The density, volume per atom and density of states near the Fermi level of the 10 crystals that contain iridium in the following table are calculated values, obtained with PW91 as implemented in VASP. The mean atomic mass needs no calculation of the crystal and is obtained from the formula alone.

```
crystal            mean atomic mass (u)  density (g/cm³)  volume per atom (Å³)  DOS within 0.2 eV of the Fermi level (states/eV per atom)
Mn6NiIr (P-6m2)                   72.57           10.714                  11.2                                                       0.81
Mn6PtIr (P-6m2)                   89.62           12.583                  11.8                                                       0.76
LiGa2Ir (Heusler)                 84.65            9.882                  14.2                                                       0.42
IrRuGe (P6_3/mmc)                121.97           13.920                  14.6                                                       0.71
TaIr6SiGe (P-6)                  159.44           17.798                  14.9                                                       0.71
PdIrGe (P6_3/mmc)                123.76           13.686                  15.0                                                       0.58
IrMo (WC type)                   144.09           15.847                  15.1                                                       0.81
AlIr2Si2 (P-3m1)                  93.52           10.261                  15.1                                                       0.21
IrMo (R-3m)                      144.09           15.774                  15.2                                                       0.84
IrSn2 (fluorite)                 143.21           10.660                  22.3                                                       0.47
```

Of all the crystals in the table, IrSn2 shows the largest volume per atom (22.3 Å³) and Mn6NiIr the smallest (11.2 Å³). In general, a higher mean atomic mass goes along with a larger volume per atom in this set. This is not without exceptions. TaIr6SiGe, whose mean atomic mass of 159.44 u is higher than that of IrSn2 (143.21 u), has a volume per atom of 14.9 Å³, which is smaller than the 22.3 Å³ of IrSn2. IrMo (R-3m) and IrSn2 nearly match in mean atomic mass, at 144.09 u and 143.21 u, but not in volume per atom, where they give 15.2 Å³ and 22.3 Å³.